This table holds calculated values of distance to the site's neighbours and change in volume per atom for 8 point defects in crystals that contain selenium. The calculations used PBEsol and were run in VASP.

```
crystal  crystal structure                                                                 defect  mean distance to neighbours (Å)  change in volume (%)
AgBiSe2               R-3m                                                                 25% Sb                             2.97                 2.882
Pb2SeS                R-3m                      14.3% P, +1.5% biaxial strain in the (0001) plane                             2.90                -0.171
Mg2SeS                C2/m  Br-doped, −2.4% biaxial strain in the (11-20) plane, cell of 36 atoms                             2.79                 1.543
MgHgSe2               P3m1                                                               12.5% Sb                             2.74                 2.658
TeSe5                   P1                                                                  4% Sb                             2.70                -0.126
Cd2SeS                P3m1                                                               12.5% As                             2.58                 0.625
Sn2SeS3               Imm2                                                                 25% Al                             2.45                -5.667
MgCdSeS               P3m1                                             Cu-doped, cell of 36 atoms                             2.38                -1.243
```

- At the top of the distance to the site's neighbours range stands AgBiSe2 with 25% Sb with 2.97 Å. At the bottom stands Cu-doped MgCdSeS with 2.38 Å.
- As the distance to the site's neighbours grows, the change in volume per atom tends to grow with it, though not in every case.
- Compare Pb2SeS with 14.3% P and MgHgSe2 with 12.5% Sb: the distance to the site's neighbours is 2.90 Å for Pb2SeS with 14.3% P and 2.74 Å for MgHgSe2 with 12.5% Sb, while the change in volume per atom is -0.171 % and 2.658 %. Against the tendency, the change in volume per atom of Pb2SeS with 14.3% P is smaller.
- Averaged over the 5 crystals that contain sulfur, the distance to the site's neighbours is 2.62 Å. The remaining crystals average 2.80 Å.